The following table summarises the mean nearest-neighbour distance, electron affinity and band gap of 8 films that contain phosphorus, each calculated with PBEsol as implemented in VASP 6.6.1.

```
crystal	crystal structure	film	mean nearest-neighbour distance (Å)	electron affinity (eV)	band gap (eV)
SrCd2SbP(11-20)	–	9 Å, P at the surface	2.75	3.2	0.52
Al3AsP2(010)	Imm2	17.6 Å	2.37	4.6	0.87
BP(10-10)	–	8 Å, B at the surface	1.90	4.5	0.60
AlIn4P5(11-20)	R3m	4.1 Å	2.43	3.7	1.81
GaInSbP(11-20)	R3m	8.4 Å	2.50	4.0	0.83
Al2InP3(11-20)	P3m1	7.9 Å	2.37	4.3	1.32
InP(10-10)	wurtzite	7.2 Å	2.49	4.0	1.19
Ga2InP3(010)	Imm2	11.8 Å	2.37	4.5	0.81
```

Looking down the table, one sees that the mean nearest-neighbour distance mostly runs opposite to the electron affinity: crystals with a larger electron affinity usually have a smaller mean nearest-neighbour distance. The trend does not hold for Al3AsP2(010) and BP(10-10). Although Al3AsP2(010) has the larger electron affinity of the two (4.6 eV against 4.5 eV), its mean nearest-neighbour distance is larger than that of BP(10-10) (2.37 Å against 1.90 Å). At the two ends of the range in mean nearest-neighbour distance are SrCd2SbP(11-20), with 2.75 Å, and BP(10-10), with 1.90 Å.